For 15 crystals that contain iron, volume per atom and magnetocrystalline anisotropy energy were calculated with PBEsol using VASP. The results are given below.

| crystal | volume per atom (Å³) | magnetic anisotropy, positive for an easy axis (meV/atom) |
|---|---|---|
| Fe5Cu3 (R-3m) | 11.2 | 0.246 |
| FeNi2 (CdI2 type) | 10.6 | 0.103 |
| Al3Fe2Ni3 (Amm2) | 11.5 | 0.042 |
| Fe6Si2B (P-62m) | 10.4 | 0.020 |
| MnFe (CsCl type) | 10.7 | 0.000 |
| FeCu3S4 (P-43m) | 18.2 | 0.000 |
| FeCu3Se4 (P-43m) | 20.1 | 0.000 |
| TaNb3Fe12 (Im-3m) | 11.9 | 0.000 |
| AlFe3 (Fm-3m) | 11.3 | 0.000 |
| FeCo2Si (Heusler) | 10.7 | 0.000 |
| FeCu3Se2S2 (P-42m) | 19.1 | −0.014 |
| FeCo2Ni (Pmm2) | 10.5 | −0.050 |
| FeNiP (P-62m) | 10.6 | −0.066 |
| FeNiSb (P-62m) | 14.5 | −0.156 |
| GaFe3 (P6_3/mmc) | 11.5 | −0.157 |

Of all entries, Fe5Cu3 has the highest magnetocrystalline anisotropy energy, 0.246 meV/atom, and GaFe3 the lowest, −0.157 meV/atom. No clear relation between magnetocrystalline anisotropy energy and volume per atom is seen in this table.